Computed mean nearest-neighbour distance, density of states near the Fermi level and maximum zone-centre phonon frequency without LO shift for crystals that contain cobalt

The table lists the mean nearest-neighbour distance, density of states near the Fermi level and maximum zone-centre phonon frequency without LO shift of 11 crystals that contain cobalt, calculated with HISS in the unnamed code.

```
crystal               mean nearest-neighbour distance (Å)  DOS within 0.2 eV of the Fermi level (states/eV per atom)  max. phonon at Γ, no LO shift (cm⁻¹)
CoNi3 (Cu3Au type)                                   2.50                                                        0.4                                 315.7
FeCo (CsCl type)                                     2.48                                                        0.1                                 284.1
CoNi (CsCl type)                                     2.46                                                        0.6                                 259.8
Al2Co (antifluorite)                                 2.41                                                        0.5                                 340.8
CoGe2 (fluorite)                                     2.39                                                        0.3                                 249.1
Nb2CoSi2 (Immm)                                      2.38                                                        0.4                                 499.8
LiCo2Ge (Heusler)                                    2.37                                                        0.2                                 530.0
CoSi2 (fluorite)                                     2.28                                                        0.2                                 362.7
CoPtO2 (R-3m)                                        1.91                                                        0.1                                 812.6
CoNiO2 (R-3m)                                        1.83                                                        0.1                                 819.1
CoN (zinc blende)                                    1.81                                                        0.6                                 701.8
```

A higher maximum zone-centre phonon frequency without LO shift is, for the most part, accompanied by a smaller mean nearest-neighbour distance. The tendency does not hold for CoNi3 and CoGe2. Although CoNi3 has a higher maximum zone-centre phonon frequency without LO shift (315.7 cm⁻¹, against 249.1 cm⁻¹ for CoGe2), its mean nearest-neighbour distance of 2.50 Å is larger than the 2.39 Å of CoGe2.